### Crystals that contain oxygen: calculated density and effective hole mass

Below we give the density and effective hole mass for 9 crystals that contain oxygen, as calculated with r2SCAN in the unnamed plane-wave code.

```
crystal    structure  density (g/cm³)  hole mass (mₑ)
Zn2AlInO5   P6_3/mmc              5.7             1.3
Ba2H3NO6       P-62m              4.1             1.4
PaYO4       I4_1/amd              8.3             1.1
SrNiO3        P6_3mc              5.4             4.0
LuSiO           R-3m              7.5             0.6
MgInPO5       P2_1/c              4.1             4.2
SnSiO3          P2/c              4.9             1.3
Ag2BiO3         Pnn2              8.6             1.2
Al3Si5N9O       Pbcm              3.3             1.3
```

The effective hole mass ranges from 0.6 mₑ for LuSiO to 4.2 mₑ for MgInPO5. The density and the effective hole mass run in opposite directions: where the density is higher, the effective hole mass is usually smaller. The trend does not hold for SrNiO3 and Al3Si5N9O. Although the density of SrNiO3 is higher (5.4 g/cm³ against 3.3 g/cm³), its effective hole mass is larger (4.0 mₑ against 1.3 mₑ). Averaged over the 3 crystals that contain silicon, the effective hole mass is 1.1 mₑ. The other crystals give a mean of 2.2 mₑ.